Using GPAW, the formation energy, mean nearest-neighbour distance and density of the 12 crystals of space group P-31m collected in this table were computed with PBEsol. Mean atomic masses were obtained from the formulas and are not outputs of the calculations.

| crystal | mean atomic mass (u) | formation energy (eV/atom) | mean nearest-neighbour distance (Å) | density (g/cm³) |
|---|---|---|---|---|
| Zr10ZnCdPb6 | 130 | -0.395 | 2.881 | 10.0 |
| Zr10AlIn6Sn | 97 | -0.403 | 2.880 | 7.6 |
| Zr10AlSi6Sn | 68 | -0.759 | 2.749 | 6.1 |
| SrBi2S6 | 78 | -0.318 | 2.660 | 4.7 |
| SrAs2S6 | 48 | -0.352 | 2.425 | 3.4 |
| Mo2Si | 73 | 0.284 | 2.402 | 7.0 |
| Nb6C5S | 54 | -0.545 | 2.227 | 7.7 |
| Nb2C | 66 | -0.575 | 2.168 | 8.0 |
| CaSb2O6 | 42 | -1.972 | 2.040 | 5.3 |
| SrW2O6 | 61 | -2.286 | 2.030 | 7.2 |
| V2N | 39 | -1.081 | 1.977 | 6.2 |
| CaAs2O6 | 32 | -1.835 | 1.911 | 4.5 |

Among these crystals, Zr10ZnCdPb6 has the largest mean nearest-neighbour distance, 2.881 Å, and CaAs2O6 the smallest mean nearest-neighbour distance, 1.911 Å. Crystals with a larger mean nearest-neighbour distance tend to have a higher mean atomic mass as well. Compared with Nb2C, SrAs2S6 has a larger mean nearest-neighbour distance (2.425 Å vs. 2.168 Å) and still a lower mean atomic mass (48 u vs. 66 u), contrary to the trend.